## Density and volume per atom in a set of crystals of space group P3m1

For this report, the density and volume per atom of 13 crystals of space group P3m1 were calculated with LDA using SIESTA 5.4.2, and the results are collected in the following table. The column for mean atomic mass follows from the formula alone and is therefore not a calculated result.

```
crystal      mean atomic mass (u)  density (g/cm³)  volume per atom (Å³)
B3As2N                       32.7            4.939                  11.0
Co2SeS                       57.2            6.082                  15.6
Ga2InP3                      57.9            4.462                  21.5
HfTiSO                       68.6            8.986                  12.7
MgZn2CdSe4                   72.9            4.959                  24.4
WMoSeS3                      75.8            7.146                  17.6
Ge5Sn2C                      76.6            5.606                  22.7
Al3Cu3Ir2                    82.0            9.840                  13.8
NbWTeS3                      83.4            7.192                  19.3
Zr2Hf2Se5S3                  85.9            6.262                  22.8
TiPbSeC                      86.5            7.303                  19.7
In2Pb3S6                     94.9            5.767                  27.3
Ge2Pb3C                     129.8            8.039                  26.8
```

Of all the crystals in the table, In2Pb3S6 has the largest volume per atom at 27.3 Å³, while B3As2N has the smallest volume per atom at 11.0 Å³. In most cases, the crystals with a higher mean atomic mass are also the ones whose volume per atom is larger, so the two properties tend to rise together.

Al3Cu3Ir2 does not follow this trend, however: its mean atomic mass is higher than that of Ga2InP3 (82.0 u against 57.9 u), yet its volume per atom, 13.8 Å³, is smaller than the 21.5 Å³ of Ga2InP3. The mean volume per atom of the other crystals is 18.1 Å³, while the 3 that contain lead reach a mean of 24.6 Å³.